## Computed density of states near the Fermi level, density and mean nearest-neighbour distance for crystals of space group I4/mmm

Using r2SCAN in GPAW 26.7.0, we calculated the density of states near the Fermi level, density and mean nearest-neighbour distance of 14 crystals of space group I4/mmm, and the results are listed below. Mean atomic mass needs no calculation of the crystal. It is fixed by the formula.

```json
[
  {"crystal": "Sr2CaN2", "DOS within 0.2 eV of the Fermi level (states/eV per atom)": 0.6, "density (g/cm³)": 3.6, "mean atomic mass (u)": 49, "mean nearest-neighbour distance (Å)": 2.457},
  {"crystal": "Ga3SbS4", "DOS within 0.2 eV of the Fermi level (states/eV per atom)": 0.4, "density (g/cm³)": 4.8, "mean atomic mass (u)": 57, "mean nearest-neighbour distance (Å)": 2.662},
  {"crystal": "Co2NiSi6", "DOS within 0.2 eV of the Fermi level (states/eV per atom)": 0.2, "density (g/cm³)": 5.0, "mean atomic mass (u)": 38, "mean nearest-neighbour distance (Å)": 2.300},
  {"crystal": "ZrH2", "DOS within 0.2 eV of the Fermi level (states/eV per atom)": 0.2, "density (g/cm³)": 5.6, "mean atomic mass (u)": 31, "mean nearest-neighbour distance (Å)": 2.078},
  {"crystal": "BaFe2P2", "DOS within 0.2 eV of the Fermi level (states/eV per atom)": 0.5, "density (g/cm³)": 5.8, "mean atomic mass (u)": 62, "mean nearest-neighbour distance (Å)": 2.425},
  {"crystal": "CaPd2Si2", "DOS within 0.2 eV of the Fermi level (states/eV per atom)": 0.5, "density (g/cm³)": 5.9, "mean atomic mass (u)": 62, "mean nearest-neighbour distance (Å)": 2.578},
  {"crystal": "La", "DOS within 0.2 eV of the Fermi level (states/eV per atom)": 2.1, "density (g/cm³)": 6.2, "mean atomic mass (u)": 139, "mean nearest-neighbour distance (Å)": 3.668},
  {"crystal": "ZrCo2Si2", "DOS within 0.2 eV of the Fermi level (states/eV per atom)": 0.4, "density (g/cm³)": 6.6, "mean atomic mass (u)": 53, "mean nearest-neighbour distance (Å)": 2.363},
  {"crystal": "BaCaPd4P4", "DOS within 0.2 eV of the Fermi level (states/eV per atom)": 0.3, "density (g/cm³)": 6.6, "mean atomic mass (u)": 73, "mean nearest-neighbour distance (Å)": 2.586},
  {"crystal": "BaCo2As2", "DOS within 0.2 eV of the Fermi level (states/eV per atom)": 0.5, "density (g/cm³)": 6.8, "mean atomic mass (u)": 81, "mean nearest-neighbour distance (Å)": 2.536},
  {"crystal": "TlCu2Te2", "DOS within 0.2 eV of the Fermi level (states/eV per atom)": 0.3, "density (g/cm³)": 7.8, "mean atomic mass (u)": 117, "mean nearest-neighbour distance (Å)": 2.809},
  {"crystal": "LuNi2Si2", "DOS within 0.2 eV of the Fermi level (states/eV per atom)": 0.6, "density (g/cm³)": 8.1, "mean atomic mass (u)": 70, "mean nearest-neighbour distance (Å)": 2.419},
  {"crystal": "Cu", "DOS within 0.2 eV of the Fermi level (states/eV per atom)": 0.3, "density (g/cm³)": 9.1, "mean atomic mass (u)": 64, "mean nearest-neighbour distance (Å)": 2.468},
  {"crystal": "TaNiSi2", "DOS within 0.2 eV of the Fermi level (states/eV per atom)": 0.7, "density (g/cm³)": 9.2, "mean atomic mass (u)": 74, "mean nearest-neighbour distance (Å)": 2.575}
]
```

The table spans density values from 3.6 g/cm³ for Sr2CaN2 up to 9.2 g/cm³ for TaNiSi2. A higher density mostly comes with a higher mean atomic mass in this table, though not in every case. Exceptions exist. Take Cu: its density, 9.1 g/cm³, is higher than that of La, 6.2 g/cm³. Yet its mean atomic mass, 64 u, is lower than that of La, 139 u. Comparing La and Cu, La has heavier atoms but still ends up less dense. The roomier packing of La (37.369 Å³ per atom, versus 11.561 Å³) is what does it, since density is mean atomic mass divided by volume per atom. On average, the density is 5.4 g/cm³ for the 3 crystals that contain calcium, and 6.8 g/cm³ for the others.